Below, the volume per atom and density of states near the Fermi level are listed for 11 crystals that contain yttrium. These values were obtained from calculations with PBEsol in VASP. The column with the mean atomic mass is given by the formula alone and is not a calculated result.

```
crystal   structure  volume per atom (Å³)  mean atomic mass (u)  DOS within 0.2 eV of the Fermi level (states/eV per atom)
YH2        fluorite                 11.38                 30.31                                                       0.23
YTaB4          Pmmm                 10.16                 52.18                                                       0.12
Y2PN           R-3m                 17.82                 55.70                                                       0.14
YTlSn2O6      I-42m                 13.05                 62.67                                                       0.03
Y3Si2Br       P-3m1                 24.76                 67.13                                                       0.33
YAg3Si2      P6/mmm                 18.13                 78.11                                                       0.40
Y3InO         Pm-3m                 21.01                 79.51                                                       0.55
Gd2YO2       I4/mmm                 24.58                 87.08                                                       1.05
YPd2Sn      Heusler                 18.74                105.11                                                       0.51
YCd3          Fm-3m                 21.94                106.53                                                       0.33
GdYSb2         R-3m                 29.03                122.42                                                       0.16
```

The volume per atom ranges from 10.16 Å³ for YTaB4 to 29.03 Å³ for GdYSb2. The volume per atom and the mean atomic mass broadly rise together: the crystals with a larger volume per atom mostly have a higher mean atomic mass. This does not hold for Y3Si2Br and YPd2Sn. The volume per atom of Y3Si2Br is larger (24.76 Å³ against 18.74 Å³), but its mean atomic mass is lower, at 67.13 u against 105.11 u.